Table below has 11 antimony-doped crystals that contain selenium. Columns: change in volume per atom and density of states near the Fermi level. All values calculated with r2SCAN in the unnamed code.

| crystal | crystal structure | defect | change in volume (%) | DOS within 0.4 eV of the Fermi level (states/eV per atom) |
|---|---|---|---|---|
| Sn4TeSe2S5 | Cm | Sb-doped, cell of 24 atoms | 2.357 | 0.16 |
| Mg4CdTe4Se | R-3m | Sb-doped, cell of 30 atoms | -0.161 | 0.17 |
| BeCu2GeSe4 | I-42m | Sb-doped, cell of 32 atoms | 1.460 | 0.19 |
| Cu2GeSe3 | Imm2 | Sb-doped, cell of 30 atoms | 1.479 | 0.24 |
| PtTeSe | P3m1 | Sb-doped, cell of 27 atoms | 4.513 | 0.27 |
| Cu2GeSe2S | Imm2 | Sb-doped, cell of 30 atoms | 1.651 | 0.29 |
| Cu3AsSe4 | I-42m | Sb-doped, cell of 32 atoms | 1.158 | 0.36 |
| PtSe | P4_2/mmc | Sb-doped, cell of 32 atoms | 1.238 | 0.38 |
| Mg4P2Se | P4/mmm | Sb-doped, cell of 28 atoms | 2.425 | 0.45 |
| TaNb3Se8 | P2/m | Sb-doped, cell of 24 atoms | 3.753 | 0.45 |
| PdSe2 | Pa-3 | Sb-doped, cell of 24 atoms | 1.002 | 0.53 |

For change in volume per atom, Sb-doped PtTeSe is at the top with 4.513 % and Sb-doped Mg4CdTe4Se at the bottom with -0.161 %. Density of states near the Fermi level and change in volume per atom do not follow each other here in any clear way.